Here are 14 crystals of space group R-3 with their electronic permittivity and Poisson's ratio, all calculated with PBEsol in the unnamed code.

\begin{tabular}{lrr}
\hline
crystal & electronic relative permittivity & Poisson's ratio \\
\hline
AlGaS3 & 9.0 & 0.3183 \\
TaNbAg2O6 & 7.7 & 0.3429 \\
TeSO6 & 6.3 & 0.1197 \\
Li2TaNbO6 & 5.9 & 0.2242 \\
LiBiO3 & 5.0 & 0.3639 \\
La2ZnSiO6 & 5.0 & 0.3592 \\
CaPbO3 & 4.9 & 0.3206 \\
HfZnO3 & 4.8 & 0.3907 \\
MgTiO3 & 4.8 & 0.2803 \\
Y2CdSiO6 & 4.5 & 0.3446 \\
ScAl3O6 & 3.6 & 0.2434 \\
NbGaF6 & 2.2 & 0.2736 \\
MgHfF6 & 2.0 & 0.2350 \\
RbPF6 & 1.9 & 0.2792 \\
\hline
\end{tabular}

HfZnO3 has the highest Poisson's ratio in the table, 0.3907, and TeSO6 the lowest, 0.1197. The Poisson's ratio tells you little about the electronic permittivity here. The two show no clear link in this table. MgTiO3 and RbPF6 have nearly the same Poisson's ratio, 0.2803 and 0.2792, but their electronic permittivity differs clearly: 4.8 against 1.9.